This section reports the Fermi velocities of 11 crystals of two elements. The values were calculated with GPAW 26.7.0, using PBE. All structures were relaxed beforehand with PBEsol, and these geometries were kept for the present calculations. No calculation is involved in the mean atomic mass, which is determined by the formula.

```
crystal             mean atomic mass (u)  mean Fermi velocity (×10⁵ m/s)
SrCa (Pmma)                           64                             2.4
InSb (I-4m2)                         118                            12.0
TaRe2 (I4/mmm)                       184                             6.4
MnS (rock salt)                       43                             5.8
InHg3 (I4/mmm)                       179                            12.4
TaNi3 (I4/mmm)                        89                             4.4
NbB2 (P6/mmm)                         38                             8.2
AuPt (WC type)                       196                             7.5
CoCu (R-3m)                           61                             3.6
Ti2O (CdI2 type)                      37                             3.7
LiAl3 (Cu3Au type)                    22                            12.2
```

The lowest Fermi velocity was calculated for SrCa, 2.4 ×10⁵ m/s, whereas InHg3 reaches the highest Fermi velocity in the set, 12.4 ×10⁵ m/s. No tendency linking the Fermi velocity to the mean atomic mass could be identified from these data. For InSb and LiAl3, the Fermi velocities agree closely (12.0 ×10⁵ m/s and 12.2 ×10⁵ m/s), while the mean atomic mass is 118 u for the first and 22 u for the second.